## Formation energy, density and lattice parameter b of crystals of space group P1

Each row is one of 11 crystals of space group P1, and the columns give its formation energy, density and lattice parameter b as calculated with r2SCAN+rVV10 using the unnamed code.

| crystal | formation energy (eV/atom) | density (g/cm³) | b (Å) |
|---|---|---|---|
| Zn2HgSe3 | -0.499 | 7.12 | 7.13 |
| ScNb2VB4 | -0.736 | 6.08 | 6.21 |
| W3Te4S2 | -0.363 | 8.78 | 5.90 |
| Ge2SeS | -0.269 | 4.73 | 7.42 |
| TaVMoO8 | -2.510 | 5.24 | 5.39 |
| Zn2HgS3 | -0.629 | 6.13 | 6.81 |
| GaIn5As2P4 | -0.367 | 5.01 | 7.19 |
| W3Te2S4 | -0.674 | 8.22 | 5.67 |
| Zn2HgTe3 | -0.289 | 7.26 | 7.64 |
| Al2GaSbAsP | -0.448 | 4.10 | 7.03 |
| Ge2SnPbF8 | -2.368 | 5.53 | 5.31 |

As a rule, the larger the lattice parameter b, the higher the formation energy, though not without exceptions. W3Te4S2 and Zn2HgSe3 break the rule: Zn2HgSe3 has a larger lattice parameter b (7.13 Å against 5.90 Å) and still a lower formation energy (-0.499 eV/atom against -0.363 eV/atom). A series in which one element moves down its group shows the lattice parameter b increasing at every step: Zn2HgS3 6.81 Å, Zn2HgSe3 7.13 Å, Zn2HgTe3 7.64 Å. Start with the extremes: the lattice parameter b is largest for Zn2HgTe3, at 7.64 Å, and smallest for Ge2SnPbF8, at 5.31 Å.